**Densities of states near the Fermi level, crystals that contain carbon**

Calculated densities of states near the Fermi level of 13 crystals that contain carbon. Method PBEsol, program GPAW. The structures used had been relaxed with PBE. The mean atomic mass is not a calculated result. It follows from the formula.

| crystal | structure | DOS within 0.2 eV of the Fermi level (states/eV per atom) | mean atomic mass (u) |
|---|---|---|---|
| Ti3C2F | P-4m2 | 0.84 | 31.1 |
| Ru4GeC3 | R3m | 0.70 | 64.1 |
| Ta3VC4 | C2/m | 0.43 | 80.2 |
| Ta2V3CN4 | P3m1 | 0.37 | 58.3 |
| TaC | P6_3mc | 0.37 | 96.5 |
| Ti2Ta3C5 | C2/m | 0.31 | 69.9 |
| MgHgB4C4 | P2/m | 0.29 | 31.6 |
| Li2BC2 | I4/mmm | 0.28 | 9.7 |
| Hf2Ta3C5 | C2/m | 0.27 | 96.0 |
| Ge2Sn5C | Pm | 0.25 | 93.9 |
| Sr2LiCBr | P4/mmm | 0.23 | 54.8 |
| In2CO | P3m1 | 0.20 | 64.4 |
| Hf3TiC4 | Cmmm | 0.15 | 78.9 |

Mean atomic mass and density of states near the Fermi level show no clear relation in this table. Ti3C2F tops the table in density of states near the Fermi level with 0.84 states/eV per atom, and Hf3TiC4 comes last with 0.15 states/eV per atom. Ti3C2F and MgHgB4C4 have nearly the same mean atomic mass (31.1 u, 31.6 u) but clearly different density of states near the Fermi level (0.84 states/eV per atom, 0.29 states/eV per atom).